The calculations used SevenNet-l3i5+D3(BJ) in SevenNet 0.13.0 and cover 6 chlorine-doped crystals that contain oxygen. For each, the table gives the change in volume per atom and distance to the site's neighbours.

```
crystal    crystal structure                      defect  change in volume (%)  mean distance to neighbours (Å)
SnSiO4                  Cmmm  Cl-doped, cell of 24 atoms                  9.30                             2.51
Mg4ZnO5                 C2/m  Cl-doped, cell of 30 atoms                  5.58                             2.33
Zn2CdO3                   R3  Cl-doped, cell of 24 atoms                  5.43                             2.51
Ba2ZrHfO6             P4/mmm  Cl-doped, cell of 30 atoms                  3.36                             2.52
Ca3GeO                 Pm-3m  Cl-doped, cell of 40 atoms                  3.14                             2.54
LuScSi2O7                 C2  Cl-doped, cell of 33 atoms                  2.88                             2.58
```

Of all crystals listed, Cl-doped LuScSi2O7 has the largest distance to the site's neighbours (2.58 Å), while Cl-doped Mg4ZnO5 has the smallest distance to the site's neighbours (2.33 Å). A larger change in volume per atom generally goes with a smaller distance to the site's neighbours, although not in every case. The tendency does not hold for Cl-doped SnSiO4 and Cl-doped Mg4ZnO5. Although Cl-doped SnSiO4 has a larger change in volume per atom, 9.30 % compared with 5.58 %, its distance to the site's neighbours of 2.51 Å is larger than the 2.33 Å of Cl-doped Mg4ZnO5.